Calculated maximum shift of a host atom, defect formation energy and outward shift of the neighbours of point defects in crystals that contain silicon

The table below covers 16 point defects in crystals that contain silicon. For each one it gives the maximum shift of a host atom, defect formation energy and outward shift of the neighbours as I computed them with PBE in VASP 6.6.1.

| crystal | crystal structure | defect | max. shift of a host atom (Å) | defect formation energy (eV) | mean outward shift of neighbours (Å) |
|---|---|---|---|---|---|
| Mg4SiGe | P4/mmm | Ge-on-Si antisite, cell of 24 atoms | 0.01 | −0.35 | 0.0 |
| MoSi4C5 | P3m1 | C-on-Si antisite (site 2 of 4), cell of 40 atoms | 0.22 | 3.90 | −0.2 |
| ZrTi3Si3Ge | Pm | Si vacancy (site 2 of 3), cell of 31 atoms | 0.14 | 2.64 | 0.0 |
| TaWSi4 | C2/m | Si vacancy (next to 5 Si, 2 Ta and 3 W), cell of 35 atoms | 0.13 | 2.76 | 0.0 |
| ScTaRu2Si2 | Pmn2_1 | Ru-on-Ta antisite, cell of 24 atoms | 0.22 | 0.71 | 0.0 |
| W2MoSi6 | C222 | Mo-on-W antisite, cell of 36 atoms | 0.01 | −0.59 | 0.0 |
| Mg2SiGeN4 | Pc | Ge-on-Mg antisite (site 2 of 2), cell of 32 atoms | 0.51 | 4.06 | 0.1 |
| Sc2TiSiO7 | Cm | O vacancy (site 4 of 5), cell of 32 atoms | 0.22 | 5.99 | 0.0 |
| Si7SnC8 | Pm | Si vacancy (site 5 of 7), cell of 31 atoms | 0.79 | 6.15 | 0.3 |
| FeCo2Si | Heusler | Si-on-Fe antisite, cell of 32 atoms | 0.05 | −0.32 | 0.0 |
| Si4GeC3 | P-43m | C-on-Si antisite, cell of 32 atoms | 0.26 | 3.11 | −0.3 |
| Zn2SiSnO6 | R3 | Sn vacancy, cell of 39 atoms | 2.71 | 8.40 | 0.0 |
| SiC | P6_3mc | Si vacancy (site 3 of 3), cell of 47 atoms | 0.31 | 6.82 | 0.3 |
| SiO2 | P2_13 | O vacancy (site 2 of 2), cell of 23 atoms | 0.86 | 1.02 | −0.3 |
| Ti6Si2B | P-62m | Ti vacancy (11-fold site), cell of 26 atoms | 0.19 | 3.64 | 0.0 |
| Si9Sn | R3m | Si vacancy (site 5 of 9), cell of 29 atoms | 0.45 | 3.22 | −0.2 |

In general, the defect formation energy and the maximum shift of a host atom go up together here. Where the defect formation energy is higher, the maximum shift of a host atom tends to be larger too. I'd point to the O vacancy in Sc2TiSiO7 and the O vacancy in SiO2 as one exception. The defect formation energy is 5.99 eV for the O vacancy in Sc2TiSiO7 and 1.02 eV for the O vacancy in SiO2, while the maximum shift of a host atom is 0.22 Å for the O vacancy in Sc2TiSiO7 and 0.86 Å for the O vacancy in SiO2, so the maximum shift of a host atom of the O vacancy in Sc2TiSiO7 is smaller despite its higher defect formation energy. I get a mean maximum shift of a host atom of 1.32 Å for the 3 crystals that contain tin and 0.24 Å for all others. Each defect is neutral, and its energy assumes atoms are exchanged with the pure elements.